Here we have 8 point defects in crystals that contain indium. Their outward shift of the neighbours and maximum shift of a host atom were computed with PBEsol, using the unnamed plane-wave code.

| crystal | crystal structure | defect | mean outward shift of neighbours (Å) | max. shift of a host atom (Å) |
|---|---|---|---|---|
| Y3Sc4InN8 | Pmmm | Y-on-Sc antisite, cell of 32 atoms | 0.071 | 0.1 |
| GaInTe2 | Pm | Te-on-In antisite (site 1 of 3), cell of 24 atoms | 0.061 | 0.1 |
| AlIn5As6 | Cm | Al-on-As antisite (site 1 of 6), cell of 36 atoms | 0.029 | 0.2 |
| Hf3InN4 | Pm-3m | In-on-Hf antisite, cell of 64 atoms | 0.025 | 0.1 |
| GaIn3O6 | R3 | O vacancy (site 2 of 2), cell of 39 atoms | -0.009 | 0.3 |
| AlInSbN | P3m1 | Sb-on-Al antisite, cell of 36 atoms | -0.083 | 0.3 |
| AlGa2InP4 | R3m | P vacancy (site 2 of 8), cell of 47 atoms | -0.209 | 0.4 |
| Ga2In3As5 | R3m | As vacancy (site 4 of 5), cell of 39 atoms | -0.262 | 1.0 |

Of all entries, the Y-on-Sc antisite in Y3Sc4InN8 has the largest outward shift of the neighbours, at 0.071 Å, and the As vacancy in Ga2In3As5 the smallest, at -0.262 Å. For most of these crystals, a larger outward shift of the neighbours goes along with a smaller maximum shift of a host atom.

Look at the Al-on-As antisite in AlIn5As6 and the In-on-Hf antisite in Hf3InN4 to see that the rule is not strict: the Al-on-As antisite in AlIn5As6 has a larger outward shift of the neighbours (0.029 Å against 0.025 Å), but a larger maximum shift of a host atom (0.2 Å against 0.1 Å). If we split the table, the 4 crystals that contain gallium average -0.105 Å in outward shift of the neighbours, the remaining ones 0.010 Å.